Table of volume per atom and density for crystals that contain beryllium

We calculated the volume per atom and density of 8 crystals that contain beryllium with PBE, using GPAW. The table collects the results. Mean atomic mass is given for reference. It is determined by the formula, not computed.

| crystal | structure | mean atomic mass (u) | volume per atom (Å³) | density (g/cm³) |
|---|---|---|---|---|
| ZnBe3Hg2Te6 | P3m1 | 104.9 | 28.1 | 6.20 |
| Be3Pb3Se4S2 | P4mm | 85.7 | 23.7 | 6.02 |
| La2Be3As2P2 | Amm2 | 57.4 | 23.3 | 4.08 |
| BeCd2SeS2 | Imm2 | 62.8 | 22.6 | 4.61 |
| Zn4Be2Cd3Hg3S12 | Cm | 66.8 | 22.1 | 5.03 |
| Be4SiGe3As4P4 | Cm | 44.1 | 18.8 | 3.89 |
| Be4TeSe3 | P-43m | 50.1 | 18.7 | 4.44 |
| Be2SiGeAs2P2 | P1 | 41.3 | 18.6 | 3.69 |

Crystals with a larger volume per atom mostly have a higher mean atomic mass too. Compare La2Be3As2P2 and Zn4Be2Cd3Hg3S12. The volume per atom of La2Be3As2P2 is larger, 23.3 Å³ against 22.1 Å³, but its mean atomic mass is lower: 57.4 u against 66.8 u.